This table contains calculated densities for 9 crystals of two elements. Method: PBE. Code: the unnamed code. Unlike the other columns, the mean atomic mass requires no calculation beyond the formula.

| crystal | density (g/cm³) | mean atomic mass (u) |
|---|---|---|
| Be2S3 (P-4m2) | 2.264 | 22.8 |
| Ti3Al2 (P6/mmm) | 2.766 | 39.5 |
| Si2N (Pnma) | 2.783 | 23.4 |
| Si3Se2 (P-4m2) | 2.899 | 48.4 |
| AlO (CsCl type) | 3.360 | 21.5 |
| BBr2 (I4_1/amd) | 4.698 | 56.9 |
| MnSb (CsCl type) | 7.655 | 88.3 |
| MoSb3 (Cu3Au type) | 8.253 | 115.3 |
| Au3Cl2 (P-3m1) | 8.973 | 132.4 |

The density is highest for Au3Cl2 and lowest for Be2S3, at 8.973 g/cm³ and 2.264 g/cm³ respectively. A higher mean atomic mass mostly goes with a higher density in these crystals.

An exception is Ti3Al2: its mean atomic mass is higher than that of AlO (39.5 u against 21.5 u), yet its density is lower (2.766 g/cm³ against 3.360 g/cm³). Density is the mean atomic mass divided by the volume per atom. For Ti3Al2 the volume per atom is 23.72 Å³, for AlO it is 10.62 Å³. This difference outweighs the heavier atoms of Ti3Al2, so Ti3Al2 is the less dense crystal.